## A comparison of volume per atom and density of states near the Fermi level among crystals of three elements

This section collects the volume per atom and density of states near the Fermi level of 15 crystals of three elements. Every value was obtained from PBE calculations carried out in GPAW.

```
crystal            volume per atom (Å³)  DOS within 0.2 eV of the Fermi level (states/eV per atom)
Co3Ni3Ru2 (P4mm)                   11.7                                                      1.507
ZrTiIr4 (F-43m)                    16.5                                                      1.116
CoPdSe2 (R-3m)                     18.7                                                      0.903
CdNi3C (Pm-3m)                     11.5                                                      0.841
BaNi2P2 (I4/mmm)                   18.7                                                      0.733
TaNbN (P4/nmm)                     13.2                                                      0.570
ScCo2Si2 (I4/mmm)                  13.7                                                      0.523
Al3Cu3Pt2 (P-6m2)                  15.2                                                      0.448
CoCuSi2 (Pmn2_1)                   12.6                                                      0.399
RbHg4As3 (P4/mmm)                  27.6                                                      0.375
HfTi2N3 (I4/mmm)                   10.5                                                      0.373
InAg5Sn2 (Pmm2)                    20.6                                                      0.288
CsB2C6 (Amm2)                      15.6                                                      0.233
ZrHf3Si4 (Pm)                      17.4                                                      0.231
ScTaN2 (P6_3/mmc)                  10.8                                                      0.016
```

The two ends of the range in volume per atom are marked by RbHg4As3, with 27.6 Å³, and by HfTi2N3, with 10.5 Å³. Here the volume per atom varies without any evident dependence on the density of states near the Fermi level. For the 3 crystals that contain nitrogen, the volume per atom averages 11.5 Å³. The remaining entries average 16.6 Å³.